What this table holds is the mean nearest-neighbour distance, Young's modulus and bulk modulus of 8 crystals that contain zinc. None of it is measured: every value comes from PBEsol calculations run in VASP 6.6.1. Keep in mind that the calculations say nothing about whether each crystal can be made, and some of these exist only on paper.

```
crystal,structure,mean nearest-neighbour distance (Å),Young's modulus (GPa),bulk modulus (GPa)
Zn2Cd2TeS3,P3m1,2.44,53,59
YZn,R-3m,2.99,63,54
Zn2TeS,P3m1,2.40,70,60
ZnBeTe2,P-4m2,2.50,77,55
Zn4CdS5,R3m,2.34,77,74
MgZn2CdO4,Cm,1.99,88,124
Mg3ZnSe2S2,P4/mmm,2.63,120,76
ZnBeO2,Pmn2_1,1.72,202,168
```

If you sort by bulk modulus, the mean nearest-neighbour distances tend to drop as you go, so a higher bulk modulus mostly goes with a smaller mean nearest-neighbour distance. The tendency does not hold for every pair. Mg3ZnSe2S2 has the higher bulk modulus (76 GPa against 59 GPa for Zn2Cd2TeS3), yet its mean nearest-neighbour distance of 2.63 Å is larger than that of Zn2Cd2TeS3, at 2.44 Å. Of all the crystals here, the mean nearest-neighbour distance is largest for YZn (2.99 Å) and smallest for ZnBeO2 (1.72 Å).